**Effective electron mass and band gap in crystals that contain silver**

For 11 crystals that contain silver I give here the effective electron mass and band gap. The values come from my own calculations with PBE, run in CP2K. Before these calculations I relaxed the crystal structures with a different method, PBEsol. The mean atomic mass in the table is not a result of the calculations. It follows directly from the formula. As a rule, PBE underestimates band gaps compared with measurements.

```
crystal,structure,electron mass (mₑ),mean atomic mass (u),band gap (eV)
BaSrAg4O4,I-4m2,0.65,72,1.651
TaAgO3,R-3c,0.48,67,1.925
AgBF4,Cmcm,0.63,32,3.152
Ta3AgO8,Pmmn,1.12,65,1.567
SrAg2O2,I4_1/amd,0.89,67,1.528
Li3AgC2O6,P1,1.17,21,2.635
TaNbAg2O6,R3,0.62,59,1.678
KAgH2O2,Pm,0.47,30,1.153
Ag2SiSnCO7,P2_1/m,0.44,41,1.716
Ag2SO4,Fddd,0.48,45,1.223
LiAgH2O2,Pma2,1.49,25,1.641
```

The effective electron mass ranges from 0.44 mₑ for Ag2SiSnCO7 to 1.49 mₑ for LiAgH2O2. In this table the mean atomic mass and the effective electron mass show no clear relation.